# Crystals of space group P3m1 that contain copper: formation energy, maximum atomic spin moment and density

The formation energy, maximum atomic spin moment and density of 12 crystals of space group P3m1 that contain copper are given in the table. All of them were obtained from calculations with PBE in VASP.

```
crystal     formation energy (eV/atom)  max. spin moment of an atom (μB)  density (g/cm³)
CoCuAu                           0.222                             1.742            12.61
AlInCo2Cu2                       0.232                             1.491             7.63
CoCuPd                           0.092                             1.812             9.77
CdCu2O3                         −0.553                             0.406             5.98
MgCuO2                          −1.526                             0.485             4.16
InCo2Cu                          0.371                             1.808             8.59
MgZn4CuO6                       −1.459                             0.304             5.02
MgCu2O3                         −1.147                             0.264             4.64
NiCu2Pt                          0.003                             0.490            12.22
MnCuSe2                         −0.283                             3.998             5.07
AlCo2Cu                         −0.014                             1.723             7.16
CdCu5O6                         −0.486                             0.371             5.85
```

As a rough guide, the crystals whose maximum atomic spin moment is larger are mostly also the ones whose formation energy is higher. An example that does not fit is MnCuSe2, whose maximum atomic spin moment of 3.998 μB is larger than the 1.491 μB of AlInCo2Cu2, while its formation energy, at −0.283 eV/atom, is lower than the 0.232 eV/atom of AlInCo2Cu2. Although MgCuO2 and NiCu2Pt hardly differ in maximum atomic spin moment (0.485 μB, 0.490 μB), they differ clearly in formation energy (−1.526 eV/atom, 0.003 eV/atom).